## Films that contain oxygen: minimum direct gap and electron affinity

For 7 films that contain oxygen, minimum direct gap and electron affinity were calculated with PBE0@PBE using GPAW 26.7.0. The results are given below. Structures used here come from an earlier relaxation with PBEsol.

| crystal | crystal structure | film | minimum direct gap (eV) | electron affinity (eV) |
|---|---|---|---|---|
| BaSrO2(110) | P4/mmm | 8.0 Å | 3.8 | 0.74 |
| MgZn3O4(010) | Cm | 6.5 Å | 4.3 | 3.46 |
| LaYO3(010) | P2_1/m | 3.8 Å | 5.6 | 0.90 |
| GaPO4(100) | I-4 | 4.9 Å | 5.7 | 4.27 |
| Li2TaNbO6(11-20) | R-3 | 10.3 Å | 5.8 | 2.82 |
| LiAlO2(11-20) | R-3m | 8.4 Å | 5.9 | 1.61 |
| Al2O3(11-20) | R-3 | 4.8 Å | 6.1 | 2.71 |

No clear relation between electron affinity and minimum direct gap is seen in this table. The minimum direct gap ranges from 3.8 eV for BaSrO2(110) to 6.1 eV for Al2O3(11-20).